### Table of density and mean nearest-neighbour distance for crystals of space group R3m

We calculated the density and mean nearest-neighbour distance of 14 crystals of space group R3m. The method was LDA, and the program was CP2K 2026.2. The mean atomic mass is not a calculated result. It follows from the formula.

| crystal | mean atomic mass (u) | density (g/cm³) | mean nearest-neighbour distance (Å) |
|---|---|---|---|
| BiSbSe3 | 114 | 7.140 | 2.85 |
| MoAsF | 63 | 6.855 | 2.28 |
| TiCdNiTe4 | 104 | 7.329 | 2.70 |
| YAsTeSe | 93 | 5.951 | 2.79 |
| MgGeN2 | 31 | 4.439 | 1.85 |
| CuBiS2 | 84 | 6.356 | 2.36 |
| TiSn3Se4S4 | 71 | 5.091 | 2.52 |
| InBiSb2Te6 | 133 | 7.070 | 3.01 |
| Si8SnC | 36 | 3.153 | 2.22 |
| ScCuAsCl | 55 | 4.293 | 2.42 |
| Ga2SbP | 73 | 5.130 | 2.41 |
| Zn3GeO4 | 42 | 5.862 | 1.95 |
| CoNiSi2P2 | 39 | 5.160 | 2.28 |
| HgPbSeS | 130 | 9.245 | 2.80 |

The table shows a trend. When the mean nearest-neighbour distance is larger, the mean atomic mass is mostly higher too. CuBiS2 and TiSn3Se4S4 are a counterexample. With 2.52 Å against 2.36 Å, TiSn3Se4S4 has the larger mean nearest-neighbour distance. But its mean atomic mass is lower: 71 u, against 84 u for CuBiS2. Of all crystals here, InBiSb2Te6 has the largest mean nearest-neighbour distance. Its value is 3.01 Å. The smallest mean nearest-neighbour distance belongs to MgGeN2, with 1.85 Å.